### Crystals that contain iron: maximum atomic spin moments

For 8 crystals that contain iron, the maximum atomic spin moments were calculated with AM05 using SIESTA 5.4.2. The results are collected in the following table. The geometries were not relaxed in these calculations but taken from an earlier relaxation with PBEsol. The column for mean atomic mass requires no calculation of the kind described above. It is determined by the formula.

```
crystal	structure	max. spin moment of an atom (μB)	mean atomic mass (u)
FeCo3Ni6Ru2	Cm	2.3	65.58
Fe2Co3Ni6Ru	Cm	2.0	61.81
FeCoNi2	P4/mmm	2.6	58.04
InFeO3	R32	3.8	43.73
MnFeP2	Pmn2_1	0.7	43.18
MnFeP2	Cc	1.1	43.18
LaAl2FeO6	Fm-3m	3.9	34.47
Ca3FeN3	P6_3/m	1.7	31.16
```

The mean atomic mass and the maximum atomic spin moment do not appear to be related in any clear way here. LaAl2FeO6 shows the largest maximum atomic spin moment, 3.9 μB, whereas MnFeP2 (Pmn2_1) shows the smallest, 0.7 μB. InFeO3 and MnFeP2 (Pmn2_1) have nearly the same mean atomic mass (43.73 u and 43.18 u) but clearly different values of the maximum atomic spin moment (3.8 μB and 0.7 μB).